**Table of minimum direct gaps for crystals of space group I4_1/amd**

This table holds calculated minimum direct gaps for 7 crystals of space group I4_1/amd. The calculations used PBEsol and were run in SIESTA. The geometries come from a prior relaxation carried out with r2SCAN. Unlike the other columns, the mean atomic mass follows from the formula alone and needs no calculation.

```
crystal,minimum direct gap (eV),mean atomic mass (u)
YInN2,1.3,57.94
ScInN2,1.6,46.95
SrCu2O2,1.8,49.34
TiO2,2.4,26.62
MgZnO2,3.1,30.42
HfO2,4.6,70.16
ZrSiO4,4.7,30.55
```

I see no clear connection between the mean atomic mass and the minimum direct gap of these crystals. MgZnO2 and ZrSiO4 have nearly the same mean atomic mass (30.42 u and 30.55 u) but clearly different values of the minimum direct gap (3.1 eV and 4.7 eV).